Band gap, density, minimum optical phonon frequency and lattice parameter a for a set of crystals of space group R-3

Below are the band gap, density, minimum optical phonon frequency and lattice parameter a of 9 crystals of space group R-3, all calculated in SIESTA 5.4.2 at the LDA level.

| crystal | band gap (eV) | density (g/cm³) | min. optical phonon at Γ (cm⁻¹) | a (Å) |
|---|---|---|---|---|
| MgHfF6 | 7.5 | 4.4 | -52 | 5.531 |
| Zr2TiSe6 | 0.0 | 5.7 | 71 | 6.307 |
| AgPO3 | 1.4 | 6.1 | 98 | 4.561 |
| CdSiO3 | 2.7 | 6.2 | 127 | 4.865 |
| AsTe3H | 0.0 | 6.6 | -689 | 7.110 |
| ZnSnO3 | 1.4 | 6.9 | 126 | 5.298 |
| LiBiO3 | 0.9 | 7.3 | 92 | 5.478 |
| LiTaO3 | 4.4 | 7.4 | 121 | 5.155 |
| CdPbO3 | 0.0 | 9.0 | 92 | 5.677 |

The minimum optical phonon frequency mostly falls as the lattice parameter a rises: a larger lattice parameter a tends to come with a lower minimum optical phonon frequency. Compare ZnSnO3 and AgPO3: the lattice parameter a is 5.298 Å against 4.561 Å, so larger for ZnSnO3, but the minimum optical phonon frequency of ZnSnO3, 126 cm⁻¹, is higher than the 98 cm⁻¹ of AgPO3. The 6 crystals that contain oxygen have a mean minimum optical phonon frequency of 109 cm⁻¹, the others one of -223 cm⁻¹. The minimum optical phonon frequency is highest for CdSiO3, at 127 cm⁻¹, and lowest for AsTe3H, at -689 cm⁻¹.

Densities from LDA are usually slightly too high, since its volumes are slightly smaller than measured. In the phonon table, negative values mark imaginary frequencies, and any such value means the structure is unstable in this form.